# Density, volume per atom, minimum direct gap and shear modulus of crystals that contain tellurium

Below are density, volume per atom, minimum direct gap and shear modulus of 15 crystals that contain tellurium. All values were calculated in VASP with r2SCAN.

| crystal | density (g/cm³) | volume per atom (Å³) | minimum direct gap (eV) | shear modulus (GPa) |
|---|---|---|---|---|
| GaBiTeO6 (P312) | 7.20 | 12.9 | 3.00 | 69 |
| FeTe2 (Pnnm) | 8.14 | 21.1 | 0.87 | 80 |
| Cd6TeS5 (P31m) | 4.95 | 26.9 | 1.39 | 16 |
| Mg2TeS (I-42d) | 3.13 | 27.6 | 3.12 | 17 |
| InCuTe2 (I-42d) | 5.94 | 30.3 | 0.44 | 22 |
| Cd4TeSe3 (P3m1) | 5.55 | 30.4 | 0.55 | 14 |
| Mg2CdTe2Se (P3m1) | 4.34 | 31.6 | 1.68 | 15 |
| MgBeHg2Te4 (P3m1) | 6.15 | 31.9 | 0.57 | 15 |
| Cd2TeSe (I-42d) | 5.61 | 31.9 | 1.02 | 15 |
| MgTe (wurtzite) | 3.74 | 33.7 | 3.16 | 13 |
| AgInTe2 (P-4m2) | 5.83 | 34.0 | 0.23 | 14 |
| InTlTe2 (I4/mcm) | 6.99 | 34.1 | 1.09 | 13 |
| Mg3Hg2Te5 (I-4m2) | 5.36 | 34.5 | 1.04 | 14 |
| SiTe2 (I-42d) | 4.53 | 34.6 | 1.79 | 12 |
| LaTlTe2 (R-3m) | 6.49 | 38.3 | 2.08 | 17 |

The shear modulus ranges from 12 GPa for SiTe2 to 80 GPa for FeTe2. On the whole, the volume per atom is smaller where the shear modulus is higher. The trend does not hold for LaTlTe2 and Cd4TeSe3. LaTlTe2 has the higher shear modulus, 17 GPa against 14 GPa, but its volume per atom is larger, 38.3 Å³ against 30.4 Å³.